Results for crystals of space group Cmme that contain oxygen (lattice parameter a, density and formation energy)

What follows are calculated lattice parameter a, density and formation energy for 6 crystals of space group Cmme that contain oxygen. I did the calculations in Quantum ESPRESSO at the PBEsol level. The mean atomic mass I list is simply worked out from the formula of each crystal.

```
crystal  a (Å)  mean atomic mass (u)  density (g/cm³)  formation energy (eV/atom)
TlCuO    6.867                 94.64             8.40                       -0.39
InAuO    6.191                109.26             9.26                       -0.27
InAg3O2  6.145                 78.40             7.26                       -0.16
InCu3O2  5.964                 56.24             6.34                       -0.39
InCuO    5.923                 64.79             6.41                       -0.46
CuAgO    5.920                 62.47             7.12                       -0.25
```

I see a general trend: a larger lattice parameter a usually comes with a higher mean atomic mass. Compare TlCuO with InAuO. The lattice parameter a of TlCuO is 6.867 Å, that of InAuO 6.191 Å, but the mean atomic mass of TlCuO, 94.64 u, is lower than that of InAuO, 109.26 u. The spread in lattice parameter a is set by TlCuO, at 6.867 Å, and CuAgO, at 5.920 Å.